A table of distance to the site's neighbours and density of states near the Fermi level for point defects in crystals that contain molybdenum

Here we have calculated the distance to the site's neighbours and density of states near the Fermi level for 13 point defects in crystals that contain molybdenum, using PBE as the method and the unnamed code as the program, and collected the results in a table.

```
crystal    crystal structure                             defect  mean distance to neighbours (Å)  DOS within 0.4 eV of the Fermi level (states/eV per atom)
Mo5Ge3                I4/mcm                           16.7% In                           2.7622                                                      0.630
WMo4                    C2/m                           3.57% Ta                           2.7655                                                      0.594
Al2Mo                 P4/mmm          W-doped, cell of 36 atoms                           2.6882                                                      0.440
TaW2Mo2N5              P-6m2                              20% C                           2.1927                                                      0.437
WMoN2                   P3m1          S-doped, cell of 32 atoms                           2.3207                                                      0.436
TiMo7N8                 P3m1          F-doped, cell of 32 atoms                           2.3719                                                      0.432
NbMoN2                 P-6m2                            6.25% C                           2.2090                                                      0.382
TaMoCN                  P3m1                            12.5% O                           2.2924                                                      0.366
Zr2NbMoC4               C2/m         Si-doped, cell of 32 atoms                           2.5322                                                      0.356
Ta3Mo3N4                P4mm                              25% O                           2.2344                                                      0.346
WMoTe4                     –  Sc-doped, sheet, cell of 36 atoms                           3.0424                                                      0.335
NiMoP2              P6_3/mmc         Nb-doped, cell of 32 atoms                           2.5781                                                      0.334
Al5Mo                   R-3c         Cr-doped, cell of 48 atoms                           2.7603                                                      0.265
```

For these crystals, the density of states near the Fermi level varies without any clear link to the distance to the site's neighbours.